Consider 13 point defects in crystals that contain aluminium. For each of them, maximum gap near the Fermi level, distance to the site's neighbours and change in volume per atom were calculated with PBEsol, using VASP, and the results are collected in the table.

| crystal | crystal structure | defect | max. gap near the Fermi level (eV) | mean distance to neighbours (Å) | change in volume (%) |
|---|---|---|---|---|---|
| AlGa3Sb4 | Pmm2 | Sn-doped, cell of 32 atoms | 0.259 | 2.618 | -0.02 |
| AlCuSe2 | I-42d | Cl-doped, cell of 32 atoms | 0.641 | 3.012 | 1.14 |
| Al2O3 | C2/m | 8.33% F | 3.004 | 1.947 | 2.68 |
| YScAlInN4 | Cm | O-doped, cell of 32 atoms | 1.317 | 2.323 | -0.11 |
| NbAlPb2O6 | P4/mmm | 16.7% F | 1.759 | 1.990 | 1.63 |
| Al8AsP7 | Cm | 12.5% Sn | 0.292 | 2.583 | 1.78 |
| Al2Ga2SiO8 | Cm | 12.5% N | 1.703 | 1.873 | 2.17 |
| Al2Ga2As3P | Pm | Si-doped, cell of 32 atoms | 0.784 | 2.364 | -0.22 |
| AlGa2In3P6 | P3m1 | Cd-doped, cell of 36 atoms | 0.645 | 2.535 | 0.94 |
| AlGaInAs3 | Imm2 | 6.67% Se | 0.339 | 2.637 | 1.12 |
| AlGa3In2N6 | P3m1 | 8.33% Cd | 0.718 | 2.180 | 1.38 |
| AlIn3Sb2As2 | C2 | 25% Si | 0.212 | 2.554 | -3.04 |
| GaAlAs2 | F-43m | 12.5% Sn | 0.644 | 2.628 | 1.93 |

If the rows are compared pairwise, the one with the larger maximum gap near the Fermi level usually has the smaller distance to the site's neighbours. Against the tendency, Cl-doped AlCuSe2 combines a larger maximum gap near the Fermi level than AlIn3Sb2As2 with 25% Si (0.641 eV against 0.212 eV) with a distance to the site's neighbours that is larger (3.012 Å against 2.554 Å). Likewise, compare AlGaInAs3 with 6.67% Se with Sn-doped AlGa3Sb4. The maximum gap near the Fermi level of AlGaInAs3 with 6.67% Se is larger (0.339 eV versus 0.259 eV), and still its distance to the site's neighbours of 2.637 Å is larger than that of Sn-doped AlGa3Sb4, which is 2.618 Å. Averaged over the 3 crystals that contain oxygen, the maximum gap near the Fermi level comes to 2.155 eV, compared with 0.585 eV for the rest. The maximum gap near the Fermi level ranges from 0.212 eV for AlIn3Sb2As2 with 25% Si up to 3.004 eV for Al2O3 with 8.33% F.